### Films with (111) faces and their calculated band gap and surface energy

The table below lists the band gap and surface energy of 8 films with (111) faces, calculated at the LDA level with CP2K 2026.2.

| crystal | crystal structure | film | band gap (eV) | surface energy (J/m²) |
|---|---|---|---|---|
| CaCl2(111) | fluorite | 7.6 Å | 5.05 | 0.31 |
| Na2Te(111) | antifluorite | 8.2 Å | 2.17 | 0.26 |
| Mg2C(111) | antifluorite | 12.5 Å | 0.97 | 0.94 |
| Ag2O(111) | Pn-3m | 8.1 Å | 0.54 | 0.73 |
| Te(111) | Pm-3m | 10.9 Å | 0.00 | 0.43 |
| NiSi2(111) | fluorite | 12.6 Å | 0.00 | 1.31 |
| Ni3Ge(111) | Cu3Au type | 8.1 Å | 0.00 | 2.16 |
| Co(111) | fcc | 4.0 Å | 0.00 | 2.59 |

Across the table, the band gap generally runs opposite to the surface energy: where the surface energy is higher, the band gap is usually smaller. Not all pairs follow the trend. For Mg2C(111), the surface energy is higher than for Te(111) (0.94 J/m² against 0.43 J/m²), while the band gap of Mg2C(111) (0.97 eV) is larger than that of Te(111) (0.00 eV).